## Density and lattice parameter a of crystals with the hcp structure

For 16 crystals with the hcp structure, I calculated density and lattice parameter a with MACE-MPA-0 in MACE, and the table collects them.

| crystal | density (g/cm³) | a (Å) |
|---|---|---|
| Mg | 1.8 | 3.1865 |
| Be | 1.9 | 2.2504 |
| Sc | 3.1 | 3.3159 |
| In | 7.0 | 3.3679 |
| Zn | 7.2 | 2.6523 |
| Sm | 7.4 | 3.6592 |
| Sb | 7.4 | 3.3657 |
| Tb | 8.2 | 3.5923 |
| Fe | 9.2 | 2.4371 |
| Mo | 9.8 | 2.7549 |
| Ag | 9.9 | 2.9402 |
| Pb | 10.9 | 3.5286 |
| Bi | 11.0 | 3.5391 |
| W | 18.4 | 2.7589 |
| Pt | 20.4 | 2.7807 |
| Ir | 22.1 | 2.7265 |

In this table, lattice parameter a and density don't appear to be related in any clear way. Of all entries, Sm shows the largest lattice parameter a, 3.6592 Å, and Be the smallest, 2.2504 Å. Between Mo and Ir there is little difference in lattice parameter a (2.7549 Å vs. 2.7265 Å), but a clear one in density (9.8 g/cm³ vs. 22.1 g/cm³).